**Crystals that contain iridium: densities of states near the Fermi level**

Densities of states near the Fermi level, calculated with PBE in GPAW 26.7.0, for 17 crystals that contain iridium. Values are below. Geometry came from an earlier relaxation with PBEsol, not with the method used here. Not computed: mean atomic mass. It is fixed by the formula.

```
crystal       structure  DOS within 0.2 eV of the Fermi level (states/eV per atom)  mean atomic mass (u)
PtIrSiGe         Pmc2_1                                                       0.15                 122.0
NiIrSiGe         Pmn2_1                                                       0.18                  87.9
PdIrSi2          Pmn2_1                                                       0.18                  88.7
Al6Pt3Ir           P3m1                                                       0.26                  93.9
NiIrGe2          P2_1/m                                                       0.27                  99.0
Al4NiPt2Ir         Pmm2                                                       0.33                  93.6
NiIrSiGe         Pmc2_1                                                       0.34                  87.9
TiNbAl3IrRu4       Amm2                                                       0.39                  81.8
IrRuSi4            R-3m                                                       0.40                  67.6
Al2CoIr            Pmma                                                       0.40                  76.3
IrO2             rutile                                                       0.48                  74.7
BaIr2P2          I4/mmm                                                       0.51                 116.7
NiIr2SiGe2         P3m1                                                       0.55                 102.7
Ti3IrSi4             Pm                                                       0.55                  56.0
SrScIr4           F-43m                                                       0.88                 150.2
Ti4Pd3Ir         P4/mmm                                                       1.30                  87.9
IrRuGe           P4/nmm                                                       1.39                 122.0
```

The density of states near the Fermi level of IrRuGe is the highest here, 1.39 states/eV per atom. That of PtIrSiGe is the lowest, 0.15 states/eV per atom. No clear link between mean atomic mass and density of states near the Fermi level in this table. PdIrSi2 and Ti4Pd3Ir have nearly the same mean atomic mass (88.7 u and 87.9 u). Their densities of states near the Fermi level differ clearly: 0.18 states/eV per atom and 1.30 states/eV per atom.